For 11 crystals of three elements, degree of spin polarisation near the Fermi level, density of states near the Fermi level and net spin moment per atom were calculated with PW91 in FLEUR, and the table gives the results. All calculations use structures relaxed with PBE.

```
crystal           structure  degree of spin polarisation (%)  DOS within 0.2 eV of the Fermi level (states/eV per atom)  net moment per atom (μB)
Mn3InC                Pm-3m                             45.8                                                      1.102                       1.1
Co3Ir2Ru               P3m1                              8.9                                                      1.069                       0.8
TiFeSn         half-Heusler                              2.8                                                      1.025                       0.5
CaCoO2               P4/mmm                             73.5                                                      0.775                       0.5
CrCoGe2                P2_1                             17.8                                                      0.709                       0.2
MnInNi2             Heusler                             34.5                                                      0.688                       1.1
TiNbO4                I-4m2                             71.8                                                      0.588                       0.1
Co5Si3Ge2            P4/mmm                             26.3                                                      0.587                       0.3
Li2MnSn             Heusler                             43.9                                                      0.514                       1.1
SrVO3      cubic perovskite                             12.6                                                      0.339                       0.1
MnZnO2             I4_1/amd                             70.2                                                      0.077                       1.2
```

Degree of spin polarisation near the Fermi level ranges from 2.8 % for TiFeSn to 73.5 % for CaCoO2. The table shows no clear tendency connecting net spin moment per atom with degree of spin polarisation near the Fermi level. For the 4 crystals that contain oxygen, the degree of spin polarisation near the Fermi level averages 57.0 %. The remaining crystals average 25.7 %.